### Crystals that contain hafnium: density, volume per atom and effective hole mass

The following density, volume per atom and effective hole mass of 8 crystals that contain hafnium come from calculations I ran in GPAW with r2SCAN. Calculations of this kind do not show whether all of these crystals can be made, and some of them exist only on paper.

| crystal | structure | density (g/cm³) | volume per atom (Å³) | hole mass (mₑ) |
|---|---|---|---|---|
| CaHfAl2O6 | P4/mmm | 6.3 | 9.7 | 0.84 |
| HfO2 | fluorite | 10.8 | 10.8 | 0.71 |
| MgHf2ZnO6 | R3 | 7.9 | 11.5 | 1.58 |
| ZrHfTiPb3O9 | P3m1 | 8.7 | 13.8 | 0.74 |
| ZrHfPb2O6 | R3m | 8.9 | 14.5 | 0.87 |
| HfNiGe | half-Heusler | 10.4 | 16.4 | 0.48 |
| HfPtGe | half-Heusler | 12.8 | 19.3 | 0.31 |
| HfSiO4 | P-3m1 | 3.3 | 22.5 | 1.37 |

HfSiO4 has the largest volume per atom in the table, at 22.5 Å³, and CaHfAl2O6 the smallest, at 9.7 Å³. Sorting by volume per atom does not bring the effective hole mass into any clear order.